Computed minimum direct gap and formation energy of crystals of space group I-4m2

Below are the minimum direct gap and formation energy of 12 crystals of space group I-4m2. All values come from r2SCAN calculations run in the unnamed plane-wave code.

```
crystal     minimum direct gap (eV)  formation energy (eV/atom)
Ga3In2As5                     0.405                       -0.41
Ga3SbAs2                      0.458                       -0.35
Sc2GeTe4                      0.513                       -0.94
GaIn4As2P3                    0.690                       -0.39
Al2In3P5                      1.659                       -0.51
AlGa4P5                       1.853                       -0.57
Be4CdTe5                      2.174                       -0.45
Al3As2P                       2.193                       -0.67
LuNbSiGeO8                    3.481                       -2.85
LaTaSi2O8                     3.553                       -3.08
ScNbSiGeO8                    3.765                       -2.83
LaTaSiGeO8                    3.804                       -2.79
```

For the formation energy, the range runs from -3.08 eV/atom for LaTaSi2O8 up to -0.35 eV/atom for Ga3SbAs2. The formation energy and the minimum direct gap mostly move in opposite directions here. A crystal with a higher formation energy usually has a smaller minimum direct gap. The trend does not hold for Be4CdTe5 and Sc2GeTe4. The formation energy is -0.45 eV/atom for Be4CdTe5 and -0.94 eV/atom for Sc2GeTe4, while the minimum direct gap is 2.174 eV for Be4CdTe5, which is larger than the 0.513 eV of Sc2GeTe4. The mean formation energy is -2.89 eV/atom for the group of 4 crystals that contain oxygen, against -0.54 eV/atom outside that group.